## Data brief: volume per atom and density of crystals that contain hydrogen

Below are volume per atom and density of 11 crystals that contain hydrogen. None of the values is measured. They were computed in the unnamed plane-wave code with PBE. The mean atomic mass column needs no calculation. The formula alone fixes it.

| crystal | mean atomic mass (u) | volume per atom (Å³) | density (g/cm³) |
|---|---|---|---|
| TaTlH4 (P4/mmm) | 65 | 11.55 | 9.3 |
| HfTiH6 (R-3m) | 29 | 6.78 | 7.1 |
| Sc3H2 (Cmmm) | 27 | 14.59 | 3.1 |
| MgB2H8 (P4_2nm) | 5 | 8.76 | 0.9 |
| InH (P4/nmm) | 58 | 17.06 | 5.6 |
| MgH4 (I4/mmm) | 6 | 6.15 | 1.5 |
| CsH (zinc blende) | 67 | 42.70 | 2.6 |
| HfH3Cl (P-3m1) | 43 | 12.28 | 5.9 |
| CsRh3H4 (Pm-3m) | 56 | 14.53 | 6.4 |
| Al2H (R-3m) | 18 | 22.91 | 1.3 |
| Ta2H3 (P-3m1) | 73 | 8.72 | 13.9 |

The trend is positive. A higher density usually comes with a higher mean atomic mass. Compare HfTiH6 with CsH. The density of HfTiH6 is higher, at 7.1 g/cm³ against 2.6 g/cm³. The mean atomic mass of HfTiH6 is lower, at 29 u against 67 u. This breaks the trend. CsH falls below HfTiH6 in density. It does so with the heavier atoms. The explanation is volume per atom: 42.70 Å³ for CsH, 6.78 Å³ for HfTiH6. Density is mean atomic mass divided by that volume. At the top of the density range is Ta2H3, with 13.9 g/cm³. At the bottom is MgB2H8, with 0.9 g/cm³.